Point defects in crystals that contain oxygen: maximum shift of a host atom, gap between filled and empty levels and outward shift of the neighbours

The maximum shift of a host atom, gap between filled and empty levels and outward shift of the neighbours shown below were computed for 7 point defects in crystals that contain oxygen using r2SCAN+D3(BJ) in the unnamed code.

<table>
<tr><th>crystal</th><th>crystal structure</th><th>defect</th><th>max. shift of a host atom (Å)</th><th>gap between filled and empty levels (eV)</th><th>mean outward shift of neighbours (Å)</th></tr>
<tr><td>GaBiO3</td><td>R3c</td><td>Bi-on-Ga antisite, cell of 30 atoms</td><td>0.4</td><td>2.6</td><td>0.26</td></tr>
<tr><td>SnPbO3</td><td>Cmcm</td><td>Pb-on-Sn antisite, cell of 30 atoms</td><td>0.1</td><td>2.1</td><td>0.09</td></tr>
<tr><td>LaGaSe2O</td><td>Pca2_1</td><td>O vacancy, cell of 39 atoms</td><td>0.6</td><td>0.5</td><td>0.20</td></tr>
<tr><td>Cu2SO4</td><td>Fddd</td><td>S-on-Cu antisite, cell of 28 atoms</td><td>1.1</td><td>0.2</td><td>0.16</td></tr>
<tr><td>ZnCdC2O6</td><td>R-3</td><td>C vacancy, cell of 39 atoms</td><td>0.2</td><td>0.0</td><td>-0.04</td></tr>
<tr><td>LiTaO3</td><td>R3c</td><td>Li-on-Ta antisite, cell of 40 atoms</td><td>0.3</td><td>0.0</td><td>0.07</td></tr>
<tr><td>Cu2O</td><td>Pn-3m</td><td>Cu vacancy, cell of 23 atoms</td><td>0.2</td><td>0.0</td><td>-0.18</td></tr>
</table>

In terms of outward shift of the neighbours, the table spans from the Cu vacancy in Cu2O, at -0.18 Å, up to the Bi-on-Ga antisite in GaBiO3, at 0.26 Å. Crystals with a larger gap between filled and empty levels tend to have a larger outward shift of the neighbours as well. Not every pair follows this pattern. Although the Pb-on-Sn antisite in SnPbO3 has a larger gap between filled and empty levels than the O vacancy in LaGaSe2O, 2.1 eV versus 0.5 eV, its outward shift of the neighbours of 0.09 Å is smaller than that of the O vacancy in LaGaSe2O, which is 0.20 Å.